**Crystals of space group P4/nmm: minimum direct gaps**

Calculations with mBJ, run in VASP, supplied the minimum direct gaps of the 11 crystals of space group P4/nmm collected in the table below. Before these calculations, the crystal structures had been relaxed with a different method, PBEsol. The mean atomic mass does not come from the calculations at all but simply from the composition in the formula.

```
crystal,mean atomic mass (u),minimum direct gap (eV)
Na2AlH4ClO4,15,7.83
Na2ScH4ClO4,16,7.03
KLiSe,42,4.54
LiBeSb,46,1.09
KLiTe,58,4.01
LaSF,63,2.41
NaAgSe,70,1.47
KCdAs,75,1.45
CsNaSe,78,3.40
KCdSb,91,0.43
NaAuSe,100,0.32
```

As a rule, crystals with a higher mean atomic mass here have a smaller minimum direct gap, though the pattern is not without exceptions. The comparison between CsNaSe and LiBeSb breaks the pattern. The mean atomic mass is 78 u for CsNaSe and 46 u for LiBeSb, but the minimum direct gap of CsNaSe, 3.40 eV, is larger than the 1.09 eV found for LiBeSb. The largest minimum direct gap in the table belongs to Na2AlH4ClO4, at 7.83 eV, while NaAuSe sits at the other end with 0.32 eV.